For 6 crystals of space group P3m1, we calculated the lattice parameter a, elastic constant C13 and density with PBE+D3(BJ) as implemented in CP2K.

```
crystal     a (Å)  C13 (GPa)  density (g/cm³)
LaInTe3    4.5626      24.05            5.635
GaIn2Sb3   4.5521      24.25            5.510
Al2GaSb3   4.3610      25.73            4.623
ZnHgSe2    4.1687      37.63            6.729
ZnCd2SeS2  4.0809      41.03            4.897
ZnSiN2     3.0454      84.01            4.791
```

The elastic constant C13 is highest for ZnSiN2 and lowest for LaInTe3. The order by elastic constant C13 is the exact reverse of the order by lattice parameter a. The 3 crystals that contain zinc have a mean elastic constant C13 of 54.22 GPa, compared with 24.68 GPa for the others.